Below are 10 films with (001) faces. For each, the table gives surface energy, minimum direct gap, mean nearest-neighbour distance and electron affinity, calculated with PBEsol in Quantum ESPRESSO 7.5.

```
crystal,crystal structure,film,surface energy (J/m²),minimum direct gap (eV),mean nearest-neighbour distance (Å),electron affinity (eV)
PbSe(001),rock salt,9.2 Å,0.3,0.7,2.9574,3.774
CaSe(001),rock salt,8.8 Å,0.4,2.1,2.8961,2.658
Cu2S(001),P4_32_12,13.0 Å,0.6,1.0,2.2260,3.645
NaMgF3(001),Pnma,10.7 Å,0.7,5.9,2.0246,2.104
ZnO(001),rock salt,4.3 Å,0.8,2.3,2.1113,4.441
YNbO4(001),P2/c,13.1 Å,1.0,3.5,1.9445,3.873
TiO2(001),P4_2/mnm,5.9 Å,1.1,2.8,1.7868,4.081
GeO2(001),P4_12_12,12.6 Å,1.5,2.1,1.7317,5.946
ZrTiO4(001),P2_1,10.1 Å,2.3,2.7,1.9623,1.655
Sc3Al2N5(001),Immm,22.8 Å,2.8,0.5,2.0881,2.632
```

There is a tendency here. Crystals with a larger mean nearest-neighbour distance mostly show a lower surface energy. Take Sc3Al2N5(001) and YNbO4(001). Sc3Al2N5(001) has the larger mean nearest-neighbour distance, 2.0881 Å against 1.9445 Å. But its surface energy is higher, 2.8 J/m² against 1.0 J/m². YNbO4(001) and ZrTiO4(001) have nearly the same mean nearest-neighbour distance, 1.9445 Å and 1.9623 Å. Their surface energy differs clearly: 1.0 J/m² against 2.3 J/m².